## Crystals that contain barium: formation energy, elastic constant C11 and elastic constant C44

The following table contains calculated values: the formation energy, elastic constant C11 and elastic constant C44 of 15 crystals that contain barium, obtained with PET-MAD-S 1.6 in UPET.

```
crystal,structure,formation energy (eV/atom),C11 (GPa),C44 (GPa)
BaAlPb,P-6m2,-0.47,73.58,24.4
BaCd2TeC,P3m1,-0.10,77.64,30.9
BaNaGaF6,P312,-3.42,79.46,31.8
BaCdCl2F2,R-3m,-2.37,23.45,17.6
BaAlGa,P-6m2,-0.44,83.09,24.6
BaSrGe6,Fm-3m,-0.02,82.72,34.2
BaLiGaF6,P312,-3.46,82.93,32.8
Ba2CaF6,P-3m1,-4.19,93.29,29.6
Ba2Cu2CS,P-6m2,-0.29,78.43,28.7
BaMo3Te3,P6_3/m,-0.74,59.72,30.8
BaSrMg4Sb4,P-3m1,-0.96,71.76,28.5
BaSrSn6,Fm-3m,-0.36,58.79,24.4
BaLi4La,F-43m,0.09,20.67,5.0
Ba2Hf2P3F3,P-6m2,-2.16,18.38,6.7
Ba4BiSb,I4mm,-1.08,45.70,14.1
```

Knowing the formation energy of a crystal in this table does not allow a reliable estimate of its elastic constant C11. The 5 crystals that contain fluorine have a mean formation energy of −3.12 eV/atom, while the others have one of −0.44 eV/atom.